### Crystals that contain aluminium and their calculated volume per atom and band gap

Table 1 gives calculated values of volume per atom and band gap for 13 crystals that contain aluminium. The calculations used HISS and were run in the unnamed plane-wave code. Unlike the other columns, the mean atomic mass comes from the formula alone.

```
crystal,mean atomic mass (u),volume per atom (Å³),band gap (eV)
AlN (P4_2/mnm),20.5,10.7,6.23
Al2Ni (P2_1/m),37.6,13.2,0.00
V12Al3Sn (Fm-3),50.7,13.8,0.00
AlMo3 (Pm-3n),78.7,14.7,0.00
Ti2Al (P6_3/mmc),40.9,16.2,0.00
TiNbAl2 (P4/mmm),48.7,16.3,0.00
Ti3Al (Cu3Au type),42.6,16.4,0.00
AlWS4 (Cmmm),56.5,18.8,0.00
AlWSe2S2 (Cmmm),72.1,20.4,0.00
ZnAl2Se4 (I-42m),62.2,23.8,3.62
AlGaBSb3 (Imm2),78.8,24.7,0.80
AlGaIn2Te4 (I-42m),104.6,30.8,0.34
AlCdBiTe (R3m),119.0,33.0,0.96
```

Of the crystals listed, AlCdBiTe has the largest volume per atom, at 33.0 Å³. The smallest volume per atom belongs to AlN, at 10.7 Å³. The data show a tendency for the mean atomic mass and the volume per atom to move together. A crystal with a higher mean atomic mass mostly has a larger volume per atom. One exception concerns AlMo3 and Ti3Al. Of the two, AlMo3 has the higher mean atomic mass, at 78.7 u compared with 42.6 u. Its volume per atom of 14.7 Å³ is nevertheless smaller than the 16.4 Å³ found for Ti3Al. The mean atomic mass is almost identical for AlMo3 (78.7 u) and AlGaBSb3 (78.8 u). The volume per atom, by contrast, is 14.7 Å³ for AlMo3 and 24.7 Å³ for AlGaBSb3.